**Calculated density of states near the Fermi level and maximum atomic spin moment of point defects in crystals that contain selenium**

For 7 point defects in crystals that contain selenium, the density of states near the Fermi level and maximum atomic spin moment were calculated with rev-vdW-DF2 using VASP 6.6.1 and are given below.

```
crystal	crystal structure	defect	DOS within 0.4 eV of the Fermi level (states/eV per atom)	max. spin moment of an atom (μB)
VMoSe2S2	P-6m2	V-on-Mo antisite, cell of 24 atoms	0.54	0.653
PtSe2	CdI2 type	Cr-doped, +1.5% biaxial strain in the (0001) plane, cell of 27 atoms	0.26	2.768
Bi2Se	P-3m1	12.5% Fe	0.65	2.388
ZrVSe2S2	P-3m1	25% As	0.46	1.091
NbFeSe4	P-6m2	Nb vacancy, cell of 23 atoms	0.56	1.666
Pt3TeSe2S3	Cm	Fe-doped, cell of 27 atoms	0.32	0.635
NbWTe2Se2	P3m1	16.7% V	0.45	1.100
```

The maximum atomic spin moment and the density of states near the Fermi level vary largely independently of each other in the table. Values of density of states near the Fermi level extend from 0.26 states/eV per atom, calculated for Cr-doped PtSe2, up to 0.65 states/eV per atom, calculated for Bi2Se with 12.5% Fe.